### Computed density and mean nearest-neighbour distance for crystals that contain zirconium

For 19 crystals that contain zirconium, the density and mean nearest-neighbour distance have been calculated with LDA, using SIESTA. The results are collected in the table below. Unlike the other columns, the mean atomic mass was not calculated but derived from the formula.

```
crystal             mean atomic mass (u)  density (g/cm³)  mean nearest-neighbour distance (Å)
ZrTa2MoSi2 (Fmm2)                 100.87            10.63                                2.584
ZrTa2NbSi2 (Fmm2)                 100.37            10.32                                2.606
ZrZnNi4 (F-43m)                    65.23             9.02                                2.458
ZrAg (CsCl type)                   99.55             8.71                                2.911
Zr2NO (R-3m)                       53.11             7.57                                2.243
ZrPtSe4 (P2_1/m)                  100.36             7.45                                2.567
Zr3HfO8 (Amm2)                     48.35             7.44                                2.070
BaZr2PbO6 (P4/mmm)                 62.30             7.30                                2.237
ZrTiMoC (P-6m2)                    61.76             7.21                                2.331
ZrW2S6 (P3m1)                      72.36             6.76                                2.441
Zr3TiN2 (Imma)                     58.26             6.63                                2.153
Zr4AlN3 (P6_3/mmc)                 54.24             6.56                                2.335
Zr2Hf2Se5S3 (P3m1)                 85.87             6.26                                2.592
ZrTiTe2Se2 (P2/m)                  92.04             6.17                                2.651
ZrSnO4 (P-3m1)                     45.66             5.79                                2.103
ZrGeO4 (Cmmm)                      37.98             5.72                                1.940
Zr4Te2Se3S3 (Pm)                   79.43             5.50                                2.616
ZrTiO4 (P2_1)                      33.85             5.48                                1.981
ZrS2 (Pa-3)                        51.78             4.27                                2.551
```

The mean nearest-neighbour distance ranges from 1.940 Å for ZrGeO4 to 2.911 Å for ZrAg. The table shows a tendency for mean atomic mass and mean nearest-neighbour distance to increase together, though not without exceptions. BaZr2PbO6 and ZrS2 form an exception: the higher mean atomic mass belongs to BaZr2PbO6 (62.30 u, compared with 51.78 u), whereas its mean nearest-neighbour distance (2.237 Å) is smaller than that of ZrS2 (2.551 Å).

These calculations leave open whether all of the crystals can actually be made, and some of them have so far existed only on paper.